We calculated the band gap and elastic constant C11 of 9 crystals that contain sodium with LDA in SIESTA. The results are collected in the table.

| crystal | band gap (eV) | C11 (GPa) |
|---|---|---|
| NaLiSe (P4/nmm) | 2.60 | 57 |
| Na6BiSb (P-6m2) | 0.15 | 45 |
| NaAgSe (P4/nmm) | 0.24 | 76 |
| Na3Bi (Fm-3m) | 0.00 | 27 |
| NaLi2Pb (Heusler) | 0.00 | 42 |
| CsNa2Bi (Heusler) | 0.16 | 40 |
| NaLi5Bi2 (P3m1) | 0.48 | 64 |
| CsNa2P (Heusler) | 0.83 | 52 |
| Na2Li2SeS (R3m) | 2.75 | 56 |

In this set, Na3Bi has the lowest elastic constant C11, 27 GPa, and NaAgSe the highest, 76 GPa. In general, the band gap is larger where the elastic constant C11 is higher. NaAgSe does not follow this tendency: its elastic constant C11 is higher than that of Na2Li2SeS (76 GPa compared with 56 GPa), yet its band gap is smaller (0.24 eV compared with 2.75 eV).